The following table presents the lattice parameter a and density of 12 crystals of the CdI2 type, as calculated with optB88-vdW using CP2K 2026.2. The mean atomic mass requires no calculation of the crystal, since it is fixed by the chemical formula.

| crystal | mean atomic mass (u) | a (Å) | density (g/cm³) |
|---|---|---|---|
| LiAu2 | 133.63 | 2.8758 | 13.459 |
| Hf2C | 123.00 | 3.2683 | 12.474 |
| PtS2 | 86.40 | 3.5956 | 7.632 |
| HfSe2 | 112.14 | 3.7724 | 7.236 |
| RuSe2 | 86.34 | 3.6098 | 7.009 |
| Zr2C | 64.82 | 3.3196 | 6.244 |
| ZrSe2 | 83.06 | 3.8073 | 5.276 |
| SnS2 | 60.94 | 3.7537 | 4.306 |
| TiO2 | 26.62 | 2.9884 | 3.786 |
| ZrS2 | 51.78 | 3.6770 | 3.777 |
| SiO2 | 20.03 | 2.7047 | 3.593 |
| SiS2 | 30.74 | 3.3143 | 2.772 |

The largest lattice parameter a in the table belongs to ZrSe2, with 3.8073 Å. The smallest lattice parameter a is that of SiO2, with 2.7047 Å. The values given here reveal no systematic dependence of the lattice parameter a on the mean atomic mass. Taken as a group, the 3 crystals that contain selenium reach a mean lattice parameter a of 3.7298 Å. The mean for the rest of the table is 3.2775 Å.